The calculations used PET-MAD-S 1.6 as implemented in UPET 0.3.1. They were carried out for 12 crystals of space group P3m1. The table gives the resulting shear modulus, elastic constant C12, transverse speed of sound and elastic constant C13.

| crystal | shear modulus (GPa) | C12 (GPa) | transverse speed of sound (km/s) | C13 (GPa) |
|---|---|---|---|---|
| Ti3Al2RuN2 | 105 | 55 | 4.50 | 93.9 |
| HfTiNbN3 | 127 | 119 | 3.68 | 176.9 |
| VW3CN3 | 163 | 181 | 3.44 | 188.3 |
| TiAl2Rh | 63 | 59 | 3.38 | 78.8 |
| Ga3AsPN | 49 | 63 | 3.12 | 49.1 |
| Ta3MoC2 | 110 | 134 | 2.84 | 164.8 |
| BeCdTeSe | 25 | 35 | 2.15 | 28.5 |
| In2SbP | 23 | 36 | 2.11 | 30.4 |
| GaBBi2 | 30 | 26 | 1.96 | 26.6 |
| Zn5HgTe5S | 22 | 34 | 1.93 | 28.5 |
| Cd6TeSe3S2 | 15 | 40 | 1.70 | 35.7 |
| Cd2HgTe2S | 14 | 32 | 1.48 | 29.9 |

Sorted by transverse speed of sound, the table starts with Cd2HgTe2S at 1.48 km/s. It ends with Ti3Al2RuN2 at 4.50 km/s. Crystals with a higher shear modulus mostly have a higher transverse speed of sound as well.

VW3CN3 does not fit this pattern when set beside Ti3Al2RuN2. Its shear modulus is higher, 163 GPa against 105 GPa. Its transverse speed of sound is lower, 3.44 km/s against 4.50 km/s. The 3 crystals that contain titanium have a mean transverse speed of sound of 3.85 km/s. The others have a mean of 2.30 km/s.